## Table of elastic constant C33 and band gap, crystals of four elements

For 6 crystals of four elements, elastic constant C33 and band gap were computed. The method was AM05, and the program was SIESTA. The table shows the results.

\begin{tabular}{lrrr}
\hline
crystal & structure & C33 (GPa) & band gap (eV) \\
\hline
Rb2ScInSe4 & I-42m & 68.89 & 2.00 \\
AlGaIn2As4 & P-42m & 91.30 & 0.25 \\
AlGaInAs3 & P3m1 & 129.54 & 0.26 \\
MgZr2As3Cl & P4/mmm & 201.32 & 0.00 \\
BaSr2Nb3O9 & P-3m1 & 283.80 & 0.00 \\
Mg2GaAgTe4 & I-42m & 49.51 & 1.22 \\
\hline
\end{tabular}

For the 3 crystals that contain arsenic, the band gap averages 0.17 eV. For the remaining crystals it averages 1.07 eV. Crystals with a higher elastic constant C33 mostly have a smaller band gap. Compare Rb2ScInSe4 and Mg2GaAgTe4. For Rb2ScInSe4, the elastic constant C33 is 68.89 GPa, for Mg2GaAgTe4 it is 49.51 GPa. So the elastic constant C33 of Rb2ScInSe4 is higher. But the band gap of Rb2ScInSe4, 2.00 eV, is larger than that of Mg2GaAgTe4, 1.22 eV.

Calculated band gaps from AM05 usually fall short of measured band gaps.